**Calculated transverse speed of sound, volume per atom and elastic constant C11 of crystals of two elements**

Calculations with PBEsol, run in SIESTA 5.4.2, supply the transverse speed of sound, volume per atom and elastic constant C11 of the 9 crystals of two elements in the table.

```
crystal             transverse speed of sound (km/s)  volume per atom (Å³)  C11 (GPa)
HfO2 (fluorite)                                  2.9                10.654      564.5
ScRu (CsCl type)                                 2.8                15.934      264.8
ZrRu (CsCl type)                                 3.1                16.943      361.7
LaMg3 (Fm-3m)                                    2.8                25.596       61.6
Y2Se3 (P-3m1)                                    1.7                26.089       81.5
Si2Pb (P3m1)                                     2.4                26.411       99.8
NaPb3 (Cu3Au type)                               1.1                28.852       45.0
Na3Bi (P6_3/mmc)                                 1.8                30.714       40.4
InSb (wurtzite)                                  1.9                35.136       72.6
```

HfO2 has the highest elastic constant C11 in the table, 564.5 GPa, and Na3Bi the lowest, 40.4 GPa. On the whole, the volume per atom falls as the elastic constant C11 rises: where the elastic constant C11 is higher, the volume per atom is mostly smaller. Si2Pb and LaMg3 run against this trend: Si2Pb has the higher elastic constant C11 (99.8 GPa against 61.6 GPa), yet its volume per atom is larger, 26.411 Å³ against 25.596 Å³. Another pair runs against the tendency. Although InSb shows the higher elastic constant C11 (72.6 GPa, compared with 45.0 GPa for NaPb3), its volume per atom of 35.136 Å³ is larger than that of NaPb3 (28.852 Å³).